### Calculated density, mean nearest-neighbour distance and formation energy for crystals of space group Fm-3m that contain chlorine

Here are 14 crystals of space group Fm-3m that contain chlorine with their density, mean nearest-neighbour distance and formation energy. The values come from SevenNet-0 calculations run in SevenNet 0.13.0.

| crystal | density (g/cm³) | mean nearest-neighbour distance (Å) | formation energy (eV/atom) |
|---|---|---|---|
| Rb2HfCl6 | 3.3 | 2.731 | -2.078 |
| Cs2ScAgCl6 | 3.5 | 2.789 | -1.881 |
| Cs2YAuCl6 | 4.0 | 2.902 | -1.807 |
| Li8ICl7 | 2.5 | 2.581 | -1.773 |
| Rb2YAuCl6 | 3.5 | 2.886 | -1.764 |
| K2YAuCl6 | 3.1 | 2.876 | -1.728 |
| K2NaGaCl6 | 2.4 | 2.673 | -1.664 |
| Na2YAuCl6 | 3.0 | 2.865 | -1.519 |
| CsGaCl3 | 3.4 | 2.738 | -1.505 |
| Cs2AgBiCl6 | 4.0 | 2.960 | -1.436 |
| Li8I7Cl | 3.9 | 2.909 | -1.362 |
| K2CuPbCl6 | 3.2 | 2.740 | -1.335 |
| K2GaAuCl6 | 3.5 | 2.690 | -1.257 |
| Cs2CuAsCl6 | 3.8 | 2.780 | -1.244 |

As a rule, though with exceptions, the mean nearest-neighbour distance is larger where the density is higher. Compare K2GaAuCl6 and Na2YAuCl6: K2GaAuCl6 has a density of 3.5 g/cm³ and Na2YAuCl6 one of 3.0 g/cm³, so K2GaAuCl6 has the higher density. Its mean nearest-neighbour distance is smaller, though: 2.690 Å for K2GaAuCl6, 2.865 Å for Na2YAuCl6. A further exception: CsGaCl3 has a higher density than K2YAuCl6 (3.4 g/cm³ and 3.1 g/cm³), and still its mean nearest-neighbour distance of 2.738 Å is smaller than the 2.876 Å of K2YAuCl6.